Calculated minimum direct gap and minimum optical phonon frequency of crystals of three elements

Using LDA in SIESTA 5.4.2, we calculated the minimum direct gap and minimum optical phonon frequency of 15 crystals of three elements, and the results are collected in the table below.

| crystal | structure | minimum direct gap (eV) | min. optical phonon at Γ (cm⁻¹) |
|---|---|---|---|
| SiPbO3 | cubic perovskite | 3.11 | 158.42 |
| MgAl2S4 | spinel | 2.39 | 126.22 |
| YNbO4 | Cmmm | 2.34 | -135.86 |
| MgHfO3 | I4/mcm | 2.08 | -280.46 |
| ZrIrSb | half-Heusler | 1.86 | 181.70 |
| SiPN3 | Amm2 | 1.29 | -79.98 |
| ScNiBi | half-Heusler | 1.16 | 191.99 |
| CsPbI3 | cubic perovskite | 1.02 | -28.41 |
| K2PtC2 | P-3m1 | 0.97 | 58.14 |
| AlGa2As3 | P3m1 | 0.78 | 55.46 |
| CrMoS4 | P-6m2 | 0.74 | 43.45 |
| SnPbP2 | R3m | 0.69 | 37.42 |
| VBiC2 | R3m | 0.65 | 84.66 |
| Cd4HgTe5 | Imm2 | 0.43 | 21.46 |
| Pb3SeS2 | P-3m1 | 0.22 | 52.72 |

Of all the crystals here, ScNiBi has the highest minimum optical phonon frequency, at 191.99 cm⁻¹, and MgHfO3 the lowest minimum optical phonon frequency, at -280.46 cm⁻¹. Knowing the minimum optical phonon frequency of a crystal in this table tells one little about its minimum direct gap. The 3 crystals that contain oxygen have a mean minimum optical phonon frequency of -85.97 cm⁻¹, against 62.07 cm⁻¹ for the rest. Where the table gives a negative phonon frequency, it is really reporting an imaginary one. The structure in this form is therefore not stable.